**Results for crystals that contain titanium: density of states near the Fermi level and Fermi velocity**

The table lists 8 crystals that contain titanium with their density of states near the Fermi level and Fermi velocity. We calculated these values with vdW-DF2, using SIESTA. Before computing these properties, we relaxed each structure with PBEsol. The mean atomic mass is not a computed result. It follows directly from the chemical formula.

\begin{tabular}{lrrrr}
\hline
crystal & structure & mean atomic mass (u) & DOS within 0.2 eV of the Fermi level (states/eV per atom) & mean Fermi velocity (×10⁵ m/s) \\
\hline
TiTa2 & P-3m1 & 136.59 & 1.612 & 3.0 \\
TiAgPt2 & P-6m2 & 136.47 & 0.721 & 4.8 \\
TiNbSiC & R3m & 45.22 & 0.602 & 4.2 \\
TiGa2Ag & P-6m2 & 73.80 & 0.556 & 3.6 \\
TiAl2Ag & P-6m2 & 52.43 & 0.486 & 3.7 \\
TiNbSi2 & Immm & 49.24 & 0.483 & 5.4 \\
ZrTiN2 & P4/mmm & 41.78 & 0.429 & 7.0 \\
ZrTiN2 & R-3m & 41.78 & 0.408 & 6.4 \\
\hline
\end{tabular}

A higher mean atomic mass usually goes with a higher density of states near the Fermi level in this set. TiAl2Ag and TiNbSiC form an exception. TiAl2Ag leads in mean atomic mass, with 52.43 u against 45.22 u. Its density of states near the Fermi level is lower nonetheless, with 0.486 states/eV per atom against 0.602 states/eV per atom. Among these crystals, the density of states near the Fermi level is highest for TiTa2 (1.612 states/eV per atom). It is lowest for ZrTiN2 (R-3m) (0.408 states/eV per atom).